Below are 11 crystals of three elements. Their volume per atom and longitudinal speed of sound come from LDA calculations run in VASP.

```
crystal,volume per atom (Å³),longitudinal speed of sound (km/s)
Cs5KCl6 (C2/m),30.427,3.3
HgCdSe2 (P-4m2),27.757,3.3
Sb4Te5Se (C2/m),30.018,3.4
Cd2SeS (R3m),25.650,4.0
NaTlF4 (R-3m),12.797,4.1
SrClF (P4/nmm),18.395,5.0
NaPF4 (R-3m),11.239,5.5
BaTiO3 (R3m),12.445,6.2
Mg4HgO5 (Immm),10.181,6.6
Ta2WN3 (R32),10.309,6.6
MgBe2P2 (P-3m1),13.767,8.5
```

The 3 crystals that contain selenium have a mean longitudinal speed of sound of 3.6 km/s, the others one of 5.7 km/s. In most cases a crystal whose volume per atom is larger than another's has a longitudinal speed of sound that is lower. This does not hold for MgBe2P2 against NaPF4. With 13.767 Å³ its volume per atom is larger than the 11.239 Å³ of NaPF4, but its longitudinal speed of sound is higher: 8.5 km/s compared with 5.5 km/s.